## Crystals of space group R-3m: calculated formation energy and net spin moment per atom

The table below summarises the formation energy and net spin moment per atom of 15 crystals of space group R-3m. All values were obtained from PBE calculations performed in VASP.

```
crystal     formation energy (eV/atom)  net moment per atom (μB)
Na4CrPtF12                       −2.29                       0.1
InCuF4                           −1.86                       0.0
MnCdO2                           −1.14                       1.2
GdYBi2                           −0.92                       1.7
Ni3PdSi6                         −0.41                       0.0
Mn3Pd5Sn2                        −0.34                       1.3
TiCo2Ni                          −0.31                       0.4
K4NiAu6Ge2                       −0.29                       0.0
Nb4Co7W2                         −0.14                       0.0
Nb6Zn6Co                         −0.10                       0.1
La2V6Co11                        −0.01                       0.3
Y2Cr17C3                          0.01                       0.0
Fe4Ni                             0.03                       2.2
LaZn2Co9                          0.04                       1.1
Mg7Nb4V2                          0.44                       0.0
```

- Of the crystals considered, Mg7Nb4V2 has the highest formation energy, at 0.44 eV/atom, whereas Na4CrPtF12 has the lowest, at −2.29 eV/atom.
- The net spin moment per atom and the formation energy do not appear to be related in any systematic way here.
- The mean formation energy is 0.07 eV/atom for the 3 crystals that contain niobium and −0.62 eV/atom for all others.